Calculated with LDA in GPAW 26.7.0, the maximum atomic spin moments of 7 crystals of space group P-6m2 are collected in the table below. Relaxation of the crystal structures had been done beforehand with rev-vdW-DF2. From the formula alone follows the mean atomic mass, which is therefore not a calculated quantity.

```
crystal,max. spin moment of an atom (μB),mean atomic mass (u)
CrWTe4,1.9,124.37
MoBiF,1.7,107.98
VCoTe4,0.6,103.38
NbVSe4,0.6,76.62
VReSe2S2,0.4,76.54
NbReS4,0.0,67.89
TiReMo2S8,0.0,56.87
```

The 3 crystals that contain rhenium have a mean maximum atomic spin moment of 0.1 μB, the others one of 1.2 μB. Crystals with a higher mean atomic mass mostly have a larger maximum atomic spin moment as well.